The maximum atomic spin moment and maximum gap near the Fermi level of point defects in crystals that contain tungsten

Below are the maximum atomic spin moment and maximum gap near the Fermi level of 13 point defects in crystals that contain tungsten. None of these numbers comes from experiment. They were all calculated in VASP 6.6.1 at the HSE06 level. A note on structures. These were relaxed with r2SCAN before the calculations here.

| crystal | crystal structure | defect | max. spin moment of an atom (μB) | max. gap near the Fermi level (eV) |
|---|---|---|---|---|
| WSnO5 | Pm | Ta-doped, cell of 28 atoms | 0.17 | 2.447 |
| Cu2WP2Cl2 | – | Nb-doped, sheet, cell of 28 atoms | 0.19 | 1.077 |
| WTeSe | – | P-doped, sheet, cell of 36 atoms | 0.20 | 0.890 |
| WMoSe2S2 | – | Bi-doped, sheet, cell of 36 atoms | 0.21 | 1.151 |
| WSeS | – | 25% Bi, sheet | 0.22 | 1.290 |
| CaWO4 | I4_1/a | 12.5% Bi | 0.32 | 4.319 |
| Ba2CdWO6 | Fm-3m | Ba vacancy, cell of 29 atoms | 0.54 | 3.304 |
| MgWO4 | P2/c | Ag-doped, cell of 24 atoms | 0.55 | 1.979 |
| HfWO5 | Cc | Ta-doped, cell of 28 atoms | 0.67 | 1.993 |
| SrWO4 | I4_1/a | Lu-doped, cell of 24 atoms | 0.68 | 3.874 |
| Sc3Al3WO12 | R3 | Al vacancy, cell of 37 atoms | 0.69 | 2.990 |
| NiWO4 | P2/c | W-on-Ni antisite, cell of 24 atoms | 2.22 | 2.010 |
| WO3 | P6/mmm | 16.7% Mn | 2.82 | 0.830 |

In this set, WO3 with 16.7% Mn has the largest maximum atomic spin moment: 2.82 μB. Ta-doped WSnO5 lies at the other end, with 0.17 μB. Look at the maximum atomic spin moment and maximum gap near the Fermi level columns side by side. No clear trend appears in this set. Split the table in two. The 9 crystals that contain oxygen have a mean maximum atomic spin moment of 0.96 μB. The others have a mean of 0.21 μB.